## Point defects in crystals that contain germanium: calculated maximum gap near the Fermi level and maximum atomic spin moment

Using r2SCAN within the unnamed code, we calculated the maximum gap near the Fermi level and maximum atomic spin moment of 9 point defects in crystals that contain germanium. The results are collected in the table. The crystal structures entering these calculations had been optimized with PBE.

```
crystal,crystal structure,defect,max. gap near the Fermi level (eV),max. spin moment of an atom (μB)
Si3GeO8,P2/m,"N-doped, cell of 48 atoms",2.474,0.60
Si3Ge2SnN8,Pm,"Ge vacancy (site 1 of 2), cell of 27 atoms",1.244,0.74
GeO2,P4_2/mnm,"F interstitial, cell of 25 atoms",1.868,0.62
Mg2SiGeO6,R3,"Ge vacancy, cell of 39 atoms",3.766,0.52
Ge3N4,P6_3/m,"Ge vacancy, cell of 41 atoms",0.826,0.65
GeSnO4,P2_1/c,"Ge vacancy, cell of 35 atoms",1.306,0.59
Si3Ge3N8,Cc,"C-doped, cell of 28 atoms",2.039,0.47
ZrHfSiGeO8,I-4,"Nb-doped, cell of 48 atoms",2.589,0.58
Si2GeO6,C2,4.17% N,2.611,0.58
```

The largest maximum atomic spin moment in the table, 0.74 μB, belongs to the Ge vacancy in Si3Ge2SnN8, and the smallest, 0.47 μB, to C-doped Si3Ge3N8. With some exceptions, the crystals with a larger maximum atomic spin moment show a smaller maximum gap near the Fermi level. A counterexample is given by Si2GeO6 with 4.17% N and C-doped Si3Ge3N8. With a maximum atomic spin moment of 0.58 μB, Si2GeO6 with 4.17% N exceeds C-doped Si3Ge3N8 (0.47 μB) in this respect, but its maximum gap near the Fermi level, 2.611 eV, is larger than the 2.039 eV found for C-doped Si3Ge3N8. Although the Ge vacancy in GeSnO4 and Si2GeO6 with 4.17% N have nearly the same maximum atomic spin moment (0.59 μB and 0.58 μB), their maximum gap near the Fermi level differs clearly, at 1.306 eV and 2.611 eV.